For 6 films that contain sulfur we computed the electron affinity, ionisation energy and band gap at the r2SCAN level in the unnamed plane-wave code. The results are given in the following table. The geometries come from an earlier relaxation with LDA.

```
crystal             crystal structure    film  electron affinity (eV)  ionisation energy (eV)  band gap (eV)
Mg2CdHg2Te3S2(010)                 Cm   6.5 Å                     3.7                     5.7            2.1
Zr2SN2(11-20)                P6_3/mmc   3.6 Å                     4.1                     5.4            1.3
Y4Te4SeS(100)                    Imm2   6.7 Å                     3.5                     3.8            0.3
In2S3(11-20)                      R-3   6.5 Å                     4.4                     6.5            2.2
MgSnTeS(11-20)                    R3m  18.3 Å                     3.5                     4.2            0.6
Cu2SnS3(010)                       Cc  16.9 Å                     4.7                     4.9            0.2
```

Looking at the band gap, In2S3(11-20) comes out on top with 2.2 eV, and Cu2SnS3(010) comes last with 0.2 eV. There is a tendency for a higher ionisation energy to come with a larger band gap, with some exceptions. The trend does not hold for Cu2SnS3(010) and Y4Te4SeS(100). The ionisation energy is 4.9 eV for Cu2SnS3(010) and 3.8 eV for Y4Te4SeS(100), while the band gap is 0.2 eV for Cu2SnS3(010), which is smaller than the 0.3 eV of Y4Te4SeS(100).